### Crystals of space group Cm and their mean nearest-neighbour distance and density

For 11 crystals of space group Cm we calculated the mean nearest-neighbour distance and density with PBE in CP2K, and the table collects those values. You get the mean atomic mass straight from the formula, so it isn't a calculated result. Some of these crystals exist only on paper, and calculations like these cannot tell us which of them can be made.

| crystal | mean atomic mass (u) | mean nearest-neighbour distance (Å) | density (g/cm³) |
|---|---|---|---|
| Si5Ge3SnC3 | 43 | 2.0581 | 4.291 |
| TaNb3As2P2 | 84 | 2.5597 | 8.267 |
| Ag2As2Te3S3 | 84 | 2.4941 | 4.480 |
| In4SbAs3 | 101 | 2.7063 | 5.293 |
| MgZnGe2O6 | 33 | 1.8295 | 4.748 |
| Zn6CdHgSe8 | 84 | 2.5137 | 5.464 |
| GaAlN2 | 31 | 1.9206 | 4.598 |
| TaSi3Ge2C2 | 54 | 2.0720 | 6.261 |
| TaAgW3 | 168 | 2.7258 | 16.761 |
| Ga8As7P | 70 | 2.4686 | 4.899 |
| Al2InAsP2 | 51 | 2.4282 | 3.600 |

There's a tendency here. Where the mean nearest-neighbour distance is larger, the mean atomic mass is usually higher as well. If you compare GaAlN2 with MgZnGe2O6, it goes against the trend. GaAlN2 has the larger mean nearest-neighbour distance (1.9206 Å against 1.8295 Å), and still its mean atomic mass (31 u) is lower than that of MgZnGe2O6 (33 u). If you look at In4SbAs3 and TaAgW3, the mean nearest-neighbour distance is close, 2.7063 Å versus 2.7258 Å, but the mean atomic mass is 101 u versus 168 u, which is a clear difference.